## Table of volume per atom and formation energy for crystals of space group Pm

Here we list volume per atom and formation energy for 14 crystals of space group Pm. The calculations used PBEsol and were run in VASP.

```
crystal       volume per atom (Å³)  formation energy (eV/atom)
La3YSc4O12                   12.87                       −3.64
ZnSiH2O4                      7.34                       −1.80
Zr5Hf3C2N6                   11.87                       −1.74
ZnCd3Sn2O8                   12.28                       −1.43
Mg3Co5O8                     11.13                       −1.40
KInH2O2                      12.54                       −1.12
Zr3HfSi4                     17.15                       −1.00
ZrNbSi2                      16.16                       −0.82
Ti3Co2Pt2Si                  13.78                       −0.67
HfTi2WSi4                    14.87                       −0.64
Al5CoNi2CuIr                 12.23                       −0.63
ZrIr3Si3Ge                   15.47                       −0.62
AlGaIn2Se4                   23.79                       −0.50
Al2Ga2As3N                   19.35                       −0.33
```

The largest volume per atom belongs to AlGaIn2Se4 (23.79 Å³). The smallest volume per atom belongs to ZnSiH2O4 (7.34 Å³). In most cases, the formation energy is higher where the volume per atom is larger. This is a tendency, not a rule. The trend does not hold for La3YSc4O12 and Mg3Co5O8. Volume per atom: 12.87 Å³ for La3YSc4O12, 11.13 Å³ for Mg3Co5O8. Formation energy: −3.64 eV/atom for La3YSc4O12, −1.40 eV/atom for Mg3Co5O8. So La3YSc4O12 has the larger volume per atom, but its formation energy is lower.